This table covers band gap and effective electron mass for 7 crystals of three elements. The numbers come from calculations. They were run in VASP 6.6.1 with r2SCAN+rVV10. These calculations used fixed structures. They had been relaxed earlier with PBEsol. The mean atomic mass is known from the formula alone. The calculations do not produce it.

| crystal | band gap (eV) | electron mass (mₑ) | mean atomic mass (u) |
|---|---|---|---|
| Ag2GeS3 (Cc) | 0.7 | 0.14 | 64.1 |
| LiSbTe2 (P-3m1) | 0.8 | 0.15 | 96.0 |
| Al2AsP (R3m) | 1.6 | 0.32 | 40.0 |
| YGaN2 (R-3m) | 2.0 | 0.42 | 46.7 |
| Al2Ga3N5 (Cm) | 3.0 | 0.23 | 33.3 |
| K2BaS2 (P-3m1) | 3.1 | 0.36 | 55.9 |
| Si3SnO8 (C2) | 4.1 | 0.71 | 27.6 |

The top value of the band gap belongs to Si3SnO8: 4.1 eV. The bottom value belongs to Ag2GeS3: 0.7 eV. Compare the band gap with the effective electron mass. Crystals with a larger band gap mostly have a larger effective electron mass too. This is a tendency, not a rule. An exception is Al2Ga3N5 compared with Al2AsP. Its band gap is larger: 3.0 eV versus 1.6 eV. Its effective electron mass is smaller: 0.23 mₑ versus 0.32 mₑ.